Calculated values, PBE+D3(BJ) in GPAW 26.7.0: band gap, shear modulus and density of states near the Fermi level for 8 crystals of two elements, one row per crystal. I took the mean atomic mass from the formula, not from the calculations.

```
crystal  structure  band gap (eV)  mean atomic mass (u)  shear modulus (GPa)  DOS within 0.2 eV of the Fermi level (states/eV per atom)
BiTe     NiAs type          0.000                   168                   10                                                       0.60
RuSe2     P6_3/mmc          0.000                    86                   18                                                       0.98
HfTe2       P6_3mc          0.000                   145                   20                                                       0.30
HfTe2    CdI2 type          0.000                   145                   26                                                       0.30
TaS2     CdI2 type          0.000                    82                   41                                                       0.47
InP      rock salt          0.000                    73                   41                                                       0.52
GaS      NiAs type          0.000                    51                   47                                                       0.28
WO2         rutile          0.000                    72                  153                                                       0.29
```

Crystals with a higher mean atomic mass mostly have a lower shear modulus, though not in every case. Compare HfTe2 (CdI2 type) and RuSe2. The mean atomic mass of HfTe2 (CdI2 type) is higher (145 u against 86 u), and still its shear modulus is higher (26 GPa against 18 GPa). For InP and WO2 the mean atomic mass is almost the same (73 u, 72 u). The shear modulus is not: 41 GPa for InP, 153 GPa for WO2. I get the lowest shear modulus for BiTe (10 GPa) and the highest shear modulus for WO2 (153 GPa).